Calculated with HSE06@PBE in GPAW, the minimum direct gap, electron affinity and ionisation energy of 14 films with (10-10) faces are collected in the table below. The crystal structures had been relaxed with PBEsol before these calculations.

```
crystal	crystal structure	film	minimum direct gap (eV)	electron affinity (eV)	ionisation energy (eV)
BaNaBi(10-10)	P-62m	22.3 Å	0.8	2.18	3.0
GeC(10-10)	wurtzite	11.2 Å, H-capped	3.5	1.38	4.9
InP(10-10)	wurtzite	10.8 Å	1.7	3.84	5.5
CdTe(10-10)	wurtzite	4.0 Å	2.5	3.27	5.7
CdSe(10-10)	wurtzite	18.6 Å	1.7	4.46	6.2
CdHgS2(10-10)	P6_3mc	7.2 Å	1.7	4.58	6.3
MgTe(10-10)	P6_3mc	3.9 Å	3.6	2.68	6.3
MgO(10-10)	–	14 Å, Mg at the surface	4.6	2.27	6.8
GaInS3(10-10)	R32	3.7 Å	3.0	4.12	7.1
SnO2(10-10)	P3_121	7.6 Å	2.8	5.37	8.2
BeO(10-10)	wurtzite	18.7 Å	7.4	1.07	8.5
BaCl2(10-10)	P-62m	6.9 Å	6.7	1.87	8.5
SiO2(10-10)	–	7 Å, O at the surface	4.0	4.70	8.7
LuF3(10-10)	P-3m1	9.9 Å	9.5	1.70	11.2
```

Where the minimum direct gap is larger, the ionisation energy tends to be higher too. One exception is GeC(10-10): its minimum direct gap is larger than that of CdHgS2(10-10) (3.5 eV against 1.7 eV), yet its ionisation energy is lower (4.9 eV against 6.3 eV). Of all entries, LuF3(10-10) has the largest minimum direct gap, at 9.5 eV, and BaNaBi(10-10) the smallest, at 0.8 eV.